Mean nearest-neighbour distance and density of crystals of space group P4/mmm

Using SIESTA at the PBEsol level, the mean nearest-neighbour distance and density were computed for 12 crystals of space group P4/mmm, and the table below reports them.

\begin{tabular}{lrr}
\hline
crystal & mean nearest-neighbour distance (Å) & density (g/cm³) \\
\hline
AgAu & 2.8754 & 14.9 \\
CaYPS & 2.8053 & 3.6 \\
VAl2Ge & 2.7181 & 5.0 \\
TaWSi4 & 2.6359 & 9.5 \\
NiPdSi4 & 2.3842 & 5.3 \\
Ba2ZrPbO6 & 2.2709 & 7.3 \\
CaZr2PbO6 & 2.2265 & 6.2 \\
Sr3Hf2SnO9 & 2.2107 & 7.1 \\
ZrNbPb2O6 & 2.2010 & 8.4 \\
BaSrNb2O6 & 2.1921 & 6.3 \\
TiTa2VC4 & 2.1722 & 10.3 \\
MgCuO2 & 2.0945 & 5.4 \\
\hline
\end{tabular}

Among all entries, AgAu shows the largest mean nearest-neighbour distance and MgCuO2 the smallest mean nearest-neighbour distance, with values of 2.8754 Å and 2.0945 Å respectively. Sorting the table by mean nearest-neighbour distance does not bring the density into any recognisable order.